The table below lists the ionisation energy, electron affinity and mean nearest-neighbour distance of 15 films that contain oxygen, all calculated with PBEsol in VASP.

| crystal | crystal structure | film | ionisation energy (eV) | electron affinity (eV) | mean nearest-neighbour distance (Å) |
|---|---|---|---|---|---|
| Sr4As2O(100) | I4/mmm | 9.6 Å | 2.61 | 2.1 | 2.7160 |
| MgZn2CdO4(010) | Cm | 5.0 Å | 5.73 | 4.2 | 1.9330 |
| GaAgO2(11-20) | P3m1 | 9.4 Å | 5.95 | 5.7 | 1.9374 |
| SiCO4(110) | C222_1 | 13.3 Å | 8.62 | 5.7 | 1.3966 |
| InCuO2(11-20) | R-3m | 6.6 Å | 4.77 | 4.4 | 1.8942 |
| Zn2GeSn2O8(100) | C2/m | 15.6 Å | 7.31 | 5.5 | 1.9430 |
| BaSnO2(010) | P2_1/c | 5.5 Å | 3.51 | 1.0 | 2.1829 |
| Ba3In2O6(101) | I4/mmm | 4.1 Å | 4.52 | 3.3 | 2.2268 |
| Mg2ZnO3(001) | Immm | 17.9 Å | 4.37 | 2.9 | 2.0701 |
| MgSiO3(100) | Pnma | 7.4 Å | 6.46 | 3.1 | 1.7799 |
| InCu3O2(0001) | R-3m | 13.0 Å | 4.33 | 4.0 | 1.9311 |
| MgV2O6(010) | C2/m | 5.2 Å | 7.66 | 5.1 | 1.7221 |
| Mg3ZnSn2O6(100) | – | 13 Å, Sn at the surface | 5.03 | 3.3 | 2.0870 |
| ScAl2GaO6(10-10) | P-3m1 | 5.4 Å | 6.44 | 4.2 | 1.8538 |
| Ga2O3(0001) | R-3c | 6.7 Å | 7.20 | 4.1 | 1.8663 |

The electron affinity and the ionisation energy tend to move together. A larger electron affinity usually comes with a higher ionisation energy, but not in every case. One exception is InCuO2(11-20) compared with MgSiO3(100). Although the electron affinity of InCuO2(11-20) is larger, at 4.4 eV against 3.1 eV, its ionisation energy of 4.77 eV is lower than the 6.46 eV of MgSiO3(100). We see the same kind of departure with GaAgO2(11-20) and Ga2O3(0001). Here the electron affinity is larger for GaAgO2(11-20) (5.7 eV) than for Ga2O3(0001) (4.1 eV), and still the ionisation energy of GaAgO2(11-20) is lower, at 5.95 eV as opposed to 7.20 eV for Ga2O3(0001).